Mean nearest-neighbour distance, elastic constant C12 and elastic constant C44: calculated values for crystals that contain arsenic

For 8 crystals that contain arsenic, the mean nearest-neighbour distance, elastic constant C12 and elastic constant C44 were calculated with AM05 in VASP 6.6.1. The results are listed in the table below.

| crystal | structure | mean nearest-neighbour distance (Å) | C12 (GPa) | C44 (GPa) |
|---|---|---|---|---|
| YAs | rock salt | 2.8760 | 23 | 38 |
| Ca3Ag3AsP2 | P-62m | 2.7397 | 39 | 50 |
| PtAs | NiAs type | 2.6088 | 141 | 14 |
| TiAs | rock salt | 2.5588 | 36 | 40 |
| Al3SbAs2 | I-4m2 | 2.5122 | 26 | 45 |
| AlGa2As3 | I-4m2 | 2.4579 | 24 | 54 |
| GaAs | zinc blende | 2.4545 | 47 | 55 |
| BAs | zinc blende | 2.0678 | 71 | 150 |

With some exceptions, the crystals with larger mean nearest-neighbour distances are those with lower elastic constants C44. The tendency does not hold for Ca3Ag3AsP2 and TiAs. The mean nearest-neighbour distance of Ca3Ag3AsP2, 2.7397 Å, is larger than that of TiAs, 2.5588 Å, but its elastic constant C44, 50 GPa, is higher than the 40 GPa of TiAs.